## Volume per atom, band gap, maximum atomic spin moment and formation energy in crystals that contain chlorine

The table lists the volume per atom, band gap, maximum atomic spin moment and formation energy of 6 crystals that contain chlorine. All values were calculated with PBEsol in GPAW 26.7.0.

```
crystal	volume per atom (Å³)	band gap (eV)	max. spin moment of an atom (μB)	formation energy (eV/atom)
Cs2ReCl6 (Fm-3m)	29.434	0.9	2.1	-1.41
Mn2AsCl (P3m1)	23.255	0.0	4.1	0.17
BaFe2P2Cl2 (C2/m)	19.974	0.0	1.3	-0.65
CdNiCl4 (I-4)	26.500	0.0	1.4	-0.74
Mn2PCl (Cm)	14.447	0.0	3.3	-0.12
Cs2Cu2Br3Cl3 (Cm)	27.889	0.0	0.4	-1.11
```

There is a negative tendency. Where the formation energy is higher, the volume per atom is mostly smaller. An exception: Mn2AsCl has a higher formation energy than BaFe2P2Cl2 (0.17 eV/atom against -0.65 eV/atom). Its volume per atom is larger all the same (23.255 Å³ against 19.974 Å³). The volume per atom is largest for Cs2ReCl6, 29.434 Å³, and smallest for Mn2PCl, 14.447 Å³.